Bulk modulus, elastic constant C13, elastic constant C11 and minimum direct gap, computed for crystals of four elements

Values of bulk modulus, elastic constant C13, elastic constant C11 and minimum direct gap for 9 crystals of four elements are given below. They were computed with the unnamed code using PBE+U.

\begin{tabular}{lrrrr}
\hline
crystal & bulk modulus (GPa) & C13 (GPa) & C11 (GPa) & minimum direct gap (eV) \\
\hline
La2SnPbO6 (R-3) & 85 & 37 & 181.3 & 3.0 \\
La2HfPbO6 (R-3) & 89 & 39 & 190.1 & 2.8 \\
La2ZrPbO6 (R-3) & 87 & 38 & 187.3 & 2.8 \\
AlGaCu2O4 (P-3m1) & 153 & 79 & 246.6 & 2.7 \\
La2TiPbO6 (R-3) & 92 & 37 & 195.6 & 2.4 \\
Li2ZrWO6 (P4/m) & 134 & 47 & 205.4 & 2.3 \\
ScGaCu2O4 (P-3m1) & 135 & 84 & 200.7 & 2.1 \\
GaInCu2O4 (P-3m1) & 126 & 86 & 171.3 & 1.5 \\
Ba2TiPbO6 (P4/mmm) & 130 & 77 & 240.7 & 1.1 \\
\hline
\end{tabular}

Crystals with a higher elastic constant C11 tend to have a higher bulk modulus. One exception: elastic constant C11 is 190.1 GPa for La2HfPbO6 and 171.3 GPa for GaInCu2O4, while bulk modulus is 89 GPa for La2HfPbO6 and 126 GPa for GaInCu2O4, so the bulk modulus of La2HfPbO6 is lower despite its higher elastic constant C11. A further exception is Ba2TiPbO6, which has the higher elastic constant C11 (240.7 GPa against 200.7 GPa for ScGaCu2O4), yet its bulk modulus is lower than that of ScGaCu2O4 (130 GPa against 135 GPa). For La2TiPbO6 92 GPa, La2ZrPbO6 87 GPa, La2HfPbO6 89 GPa, where only one element changes down its group, bulk modulus does not move in one direction throughout. Bulk modulus: maximum 153 GPa for AlGaCu2O4, minimum 85 GPa for La2SnPbO6. For the 4 entries that contain lanthanum, the mean bulk modulus is 88 GPa. It is 136 GPa for all other entries.